Crystals that contain scandium: band gap and effective electron mass

The following 6 crystals that contain scandium were calculated with LDA in SIESTA 5.4.2, and the table gives their band gap and effective electron mass. The crystal structures had been relaxed with PBE before these calculations. Mean atomic masses in the table are derived from the formulae, not from the calculations.

\begin{tabular}{lrrrr}
\hline
crystal & structure & mean atomic mass (u) & band gap (eV) & electron mass (mₑ) \\
\hline
Sc2GeTe2S2 & I-4m2 & 68.84 & 0.33 & 0.47 \\
Sc2AlInN4 & Cm & 35.97 & 1.19 & 0.51 \\
Mg2ScGa3O8 & Cm & 30.77 & 2.39 & 0.29 \\
ScAlGa2As4 & Pm & 63.88 & 0.51 & 0.05 \\
Sc2InN3 & Immm & 41.13 & 1.02 & 0.40 \\
Sc2AlGaN4 & Cm & 30.33 & 0.90 & 0.40 \\
\hline
\end{tabular}

Mg2ScGa3O8 has the largest band gap in this set (2.39 eV). The smallest value is that of Sc2GeTe2S2 (0.33 eV). Crystals with a larger band gap tend to have a lower mean atomic mass, though not in every case. The tendency does not hold for Sc2AlInN4 compared with Sc2AlGaN4. With a larger band gap (1.19 eV, against 0.90 eV for Sc2AlGaN4), Sc2AlInN4 has a higher mean atomic mass, 35.97 u against 30.33 u.